The following table contains the volume per atom and density of 10 crystals that contain oxygen. These values were obtained by calculation with PBEsol+U, run in Quantum ESPRESSO 7.5. The mean atomic mass did not come from the calculations. It was obtained directly from the formula of each crystal.

| crystal | structure | mean atomic mass (u) | volume per atom (Å³) | density (g/cm³) |
|---|---|---|---|---|
| CsVMo2O8 | P-3m1 | 42.0 | 18.5 | 3.76 |
| BaSrTi2O6 | P4mm | 41.7 | 12.2 | 5.65 |
| CrRuO3 | R3c | 40.2 | 10.1 | 6.63 |
| Ga2O3 | R-3c | 37.5 | 9.7 | 6.40 |
| SrTiO3 | cubic perovskite | 36.7 | 11.8 | 5.15 |
| ZrTiO4 | Cmmm | 33.8 | 11.6 | 4.85 |
| TiGe2O6 | C2 | 32.1 | 15.2 | 3.52 |
| TiGeO4 | Cmmm | 30.7 | 10.0 | 5.13 |
| Ti2GeO6 | C222 | 29.4 | 19.0 | 2.56 |
| TiO2 | I4_1/amd | 26.6 | 11.5 | 3.85 |

The volume per atom and the density generally moved in opposite directions: a larger volume per atom mostly went with a lower density. Compared with TiO2, BaSrTi2O6 had a larger volume per atom, 12.2 Å³ against 11.5 Å³, and yet a higher density, 5.65 g/cm³ against 3.85 g/cm³, contrary to the tendency. BaSrTi2O6 was the denser of the two even though its volume per atom was larger than that of TiO2. The reason was that its atoms were heavier on average, 41.7 u against 26.6 u. A mean density of 3.74 g/cm³ was found for the 3 crystals that contain germanium, against 5.18 g/cm³ for the rest.